# Crystals of four elements: transverse speed of sound and formation energy

Here we collect 17 crystals of four elements. For each, the transverse speed of sound and formation energy were calculated with SevenNet-l3i5, using SevenNet.

| crystal | structure | transverse speed of sound (km/s) | formation energy (eV/atom) |
|---|---|---|---|
| SrEuTi2O6 | Fm-3m | 4.07 | −3.145 |
| LuScAl2O6 | P2_1/c | 3.48 | −3.120 |
| LiLaTi2O6 | P4/mmm | 4.14 | −3.008 |
| Ba2ZrNbO6 | P4/mmm | 3.51 | −2.977 |
| Ba6SiGeO10 | I-42m | 2.45 | −2.671 |
| Al2Ga2GeO8 | Cm | 4.14 | −2.245 |
| MgGa4CdO8 | F-43m | 3.20 | −1.869 |
| Zr2Ta3NbN6 | P-6m2 | 3.62 | −1.311 |
| SnPbBi2O6 | R-3 | 1.88 | −1.276 |
| Al3CoNiPt | P4mm | 2.12 | −0.757 |
| Zr10AlSi6Sn | P-31m | 2.71 | −0.675 |
| Mn3FeCo4P4 | Pm | 2.99 | −0.639 |
| V2NiPt5Si8 | Pm | 2.31 | −0.613 |
| Ti2TaWSi4 | Pmm2 | 2.84 | −0.413 |
| Y2AlFe2Sb | Amm2 | 2.57 | −0.384 |
| CoNiIrW | Pmmm | 2.48 | −0.121 |
| NiCuAg2Sn4 | C2/m | 1.43 | −0.058 |

Although Ba6SiGeO10 and CoNiIrW share nearly the same transverse speed of sound, 2.45 km/s and 2.48 km/s, they differ clearly in formation energy, which is −2.671 eV/atom for Ba6SiGeO10 and −0.121 eV/atom for CoNiIrW. Crystals with a higher transverse speed of sound mostly have a lower formation energy, although this is a tendency rather than a strict rule. Not every pair follows this. Although Mn3FeCo4P4 has a higher transverse speed of sound than Ba6SiGeO10 (2.99 km/s against 2.45 km/s), its formation energy is higher (−0.639 eV/atom against −2.671 eV/atom).

We should keep in mind that these results do not show whether each crystal can be made. Some are known only from calculations.